**Table of heat capacity at 300 K, c-axis thermal expansion coefficient at 300 K and elastic constant C33, crystals of space group P3m1**

For 6 crystals of space group P3m1, heat capacity at 300 K, c-axis thermal expansion coefficient at 300 K and elastic constant C33 were calculated with PET-OMAD-S, using UPET 0.3.1. The results are tabulated below.

```
crystal	isobaric heat capacity at 300 K (J/(K·mol of atoms))	c-axis thermal expansion coefficient at 300 K (×10⁻⁶/K)	C33 (GPa)
InB2N3	14.58	0.76	643.25
GaInBP3	20.98	2.46	206.27
BaAlGeH	19.39	28.41	59.28
MgBeSe2	21.91	16.88	132.79
AlIn2As3	23.42	2.86	108.09
AlNiCu	23.25	14.95	309.91
```

As a rule, the elastic constant C33 is lower in crystals whose c-axis thermal expansion coefficient at 300 K is larger. The tendency does not hold for MgBeSe2 and AlIn2As3. Despite a larger c-axis thermal expansion coefficient at 300 K (16.88 ×10⁻⁶/K against 2.86 ×10⁻⁶/K), MgBeSe2 has a higher elastic constant C33, 132.79 GPa against 108.09 GPa. The highest elastic constant C33 in the table belongs to InB2N3 (643.25 GPa), the lowest to BaAlGeH (59.28 GPa).